The table lists 8 crystals that contain phosphorus. For each, the volume per atom, density and formation energy come from PET-OMat-S calculations run in UPET.

```
crystal            volume per atom (Å³)  density (g/cm³)  formation energy (eV/atom)
ScCo3Rh3P4 (Pm)                   12.84            7.695                       -0.82
Ru8Ge2BP (I4mm)                   13.83            9.960                        0.04
CaNi2P2 (I4/mmm)                  14.33            5.087                       -0.87
V2AsP (Amm2)                      14.36            6.007                       -0.63
CaCoPdP2 (I-4m2)                  15.58            5.699                       -0.78
MgSiP2 (P3m1)                     21.62            2.195                       -0.23
Al4Ga3As2P5 (R3m)                 21.64            3.408                       -0.51
SrLiAl3P4 (P-43m)                 22.80            2.423                       -0.58
```

Of the crystals in the table, Ru8Ge2BP has the highest density, 9.960 g/cm³, and MgSiP2 the lowest density, 2.195 g/cm³. In most cases, the crystal with the larger volume per atom has the lower density. Not every pair follows the tendency. Ru8Ge2BP has a larger volume per atom than ScCo3Rh3P4 (13.83 Å³ against 12.84 Å³), yet its density of 9.960 g/cm³ is higher than the 7.695 g/cm³ of ScCo3Rh3P4. The larger volume per atom of Ru8Ge2BP is outweighed by the mass of its atoms: on average 83.0 u, against 59.5 u for ScCo3Rh3P4. Because density is mean atomic mass divided by volume per atom, Ru8Ge2BP ends up the denser crystal.